### Crystals that contain nickel: computed mean nearest-neighbour distance and Poisson's ratio

The table lists 12 crystals that contain nickel. For each, the mean nearest-neighbour distance and Poisson's ratio come from PET-OMat-S calculations run in UPET.

```
crystal       structure  mean nearest-neighbour distance (Å)  Poisson's ratio
Zn4Ni3Cu         I4/mmm                                2.544           0.3250
NiRu3Si8           Cmmm                                2.408           0.3690
Li2GaNi3           R-3m                                2.527           0.2844
Ni3Pt2Si3Ge2       P3m1                                2.402           0.4445
Ni3Ag4Mo            R3m                                2.647           0.3783
FeCoNi2            Pmma                                2.482           0.2793
Al3Ni12Hg        P4/mmm                                2.510           0.3221
NiPdSiGe         Pmc2_1                                2.381           0.3276
MnFeNi2          P4/mmm                                2.513           0.2474
CoNiPt             P2/m                                2.546           0.3009
Mn2Ni4PdPt         Pmm2                                2.549           0.2825
MnFe2Ni            P4mm                                2.442           0.1156
```

The mean nearest-neighbour distance ranges from 2.381 Å for NiPdSiGe to 2.647 Å for Ni3Ag4Mo. Across these crystals, the mean nearest-neighbour distance says little about the Poisson's ratio.